Crystals that contain tin: Poisson's ratio and formation energy

Here we collect calculated values of the Poisson's ratio and formation energy for 17 crystals that contain tin. Every value comes from MACE-MPA-0+D3(BJ) calculations run in MACE.

```
crystal	structure	Poisson's ratio	formation energy (eV/atom)
Ba2ZrHf3Sn2O12	Cm	0.3218	-3.15
HfTi2SnO8	Imm2	0.3032	-3.00
Ca2TiSnO6	R3	0.3128	-2.91
HfGe2SnO8	I-4	0.3331	-2.33
HfZn2SnO6	R3	0.2712	-2.30
SiGeSn2O8	P2_1	0.2650	-2.09
SiGe2SnO8	Pm	0.2546	-2.09
Na2ZnSnO4	P-1	0.2549	-1.86
MgSn5O6	P4mm	0.3323	-1.64
MgSn5O6	Pmm2	0.3387	-1.64
HfTiSn2S8	C2/m	0.2869	-1.01
HfSnSe2S2	P2/m	0.2469	-0.95
ZrSnSe2S2	Pm	0.2682	-0.95
Sn3Se2S4	Cm	0.2454	-0.50
GeSnSe4	C2/m	0.2654	-0.30
GeSnBi4Te8	Cm	0.3195	-0.23
ZnSnAsP	I2_12_12_1	0.3261	-0.16
```

Across the table, the formation energy does not follow the Poisson's ratio in any clear way. The crystals SiGeSn2O8 and GeSnSe4 have nearly the same Poisson's ratio (0.2650 and 0.2654) but clearly different formation energies (-2.09 eV/atom and -0.30 eV/atom). Of the crystals listed, MgSn5O6 (Pmm2) has the highest Poisson's ratio (0.3387) and Sn3Se2S4 the lowest (0.2454).